### Computed values of volume per atom, elastic constant C33 and elastic constant C12 for crystals of space group R-3m

This table holds calculated volume per atom, elastic constant C33 and elastic constant C12 for 15 crystals of space group R-3m. I ran the calculations in UPET at the PET-OMat-S level.

| crystal | volume per atom (Å³) | C33 (GPa) | C12 (GPa) |
|---|---|---|---|
| Hf3RuN4 | 11.1 | 421.6 | 165 |
| CuRhO2 | 12.0 | 371.7 | 93 |
| ZnCN2 | 11.0 | 359.2 | 54 |
| Al2NiCu5 | 12.2 | 281.8 | 107 |
| CoCu3 | 11.5 | 265.0 | 119 |
| CoNiW4 | 15.9 | 261.1 | 247 |
| Cu3Pt2 | 13.6 | 257.1 | 125 |
| Zr2Ta3 | 19.8 | 173.1 | 123 |
| InCo3PbS2 | 16.5 | 168.5 | 47 |
| Al8Si5B | 20.0 | 130.2 | 58 |
| Li4InAgGe2 | 16.3 | 90.3 | 29 |
| NiSnTe2 | 24.3 | 71.1 | 35 |
| HgPbTe2 | 32.2 | 51.1 | 36 |
| LaSm | 35.4 | 49.4 | 18 |
| Na6TeC | 28.3 | 3.5 | 13 |

Where the volume per atom is larger, the elastic constant C33 tends to be lower. One deviation concerns Zr2Ta3 and Li4InAgGe2: with 19.8 Å³ against 16.3 Å³, Zr2Ta3 has the larger volume per atom, yet its elastic constant C33, 173.1 GPa, is higher than the 90.3 GPa of Li4InAgGe2. The 3 crystals that contain tellurium have a mean elastic constant C33 of 41.9 GPa, the others one of 235.8 GPa. The elastic constant C33 of Hf3RuN4, 421.6 GPa, is the highest in the table, and that of Na6TeC, 3.5 GPa, is the lowest.